### Summary of band gap, lattice parameter b and mean nearest-neighbour distance across crystals of space group P2_12_12_1

Calculated band gap, lattice parameter b and mean nearest-neighbour distance for 6 crystals of space group P2_12_12_1 are tabulated here. Method: PBE+D3(BJ), program: VASP. Mean atomic mass comes from the formula alone, not from the calculations.

```
crystal  band gap (eV)  b (Å)  mean nearest-neighbour distance (Å)  mean atomic mass (u)
SF4              4.635   5.45                               1.6321                 21.61
SeF4             4.080   5.71                               1.7952                 30.99
TeF4             3.879   5.95                               1.9614                 40.72
CdI2O6           3.120   5.83                               1.9047                 51.36
SeCl4            2.312   7.04                               2.2739                 44.15
SeBr4            1.475   7.43                               2.4752                 79.72
```

Of all entries, SeBr4 has the largest mean nearest-neighbour distance at 2.4752 Å, while SF4 has the smallest at 1.6321 Å. Every crystal holds the same rank in lattice parameter b as in mean nearest-neighbour distance. With PBE+D3(BJ), expect band gaps somewhat smaller than the measured ones.